Collected below are 12 crystals of space group R-3m that contain selenium and their lattice parameter a and minimum optical phonon frequency, each value the result of an LDA calculation in CP2K.

```
crystal      a (Å)  min. optical phonon at Γ (cm⁻¹)
Ga2Se3        3.70                            −89.8
Sc2Se3        3.78                             69.1
GeBi2Se4      3.87                             32.5
Sc2Te2Se      3.89                             60.2
Hg2SeS        3.90                            −69.2
Sb2Se3        4.01                             57.5
Y2Se3         4.03                             58.3
Sb2TeSe2      4.11                             59.9
Bi2Se3        4.12                             46.1
MnBi2Te2Se2   4.15                             36.0
Sb2Te2Se      4.18                             50.7
SnPbSe2       4.21                             27.6
```

In this table, lattice parameter a and minimum optical phonon frequency show no clear relation to each other.

Reading the table requires one convention: a negative phonon frequency represents an imaginary frequency. Such a frequency means this form of the structure is not stable.